**Properties of films with (010) faces: electron affinity, band gap and ionisation energy**

Using the unnamed code, the electron affinity, band gap and ionisation energy of 8 films with (010) faces were calculated with r2SCAN. The results are tabulated below. The geometries used here were obtained from an earlier relaxation with PBEsol.

```
crystal	crystal structure	film	electron affinity (eV)	band gap (eV)	ionisation energy (eV)
SiO2(010)	Pna2_1	7.0 Å	4.072	4.238	8.31
Na2Ag3Cl5(010)	C2/m	5.9 Å	2.983	2.572	5.56
Zn5TeSe2S2(010)	Imm2	8.0 Å	3.418	2.016	5.43
Ag2Te(010)	P2_1/c	6.6 Å	4.307	0.682	4.99
Ga3InSb2AsP(010)	Cm	10.5 Å	4.055	0.930	4.99
Ge4Sn2Te3Se3(010)	Cm	12.5 Å	4.025	0.633	4.66
SiGe(010)	C2/c	11.8 Å, H-capped	3.437	1.187	4.62
AlIn2Cu3O6(010)	C2/m	14.2 Å	3.552	0.484	4.04
```

SiO2(010) shows the highest ionisation energy of the table and AlIn2Cu3O6(010) the lowest. Crystals with a higher ionisation energy mostly have a larger band gap as well. An exception is seen for Ag2Te(010) and SiGe(010): Ag2Te(010) has the higher ionisation energy of the two (4.99 eV against 4.62 eV), yet its band gap is smaller (0.682 eV against 1.187 eV).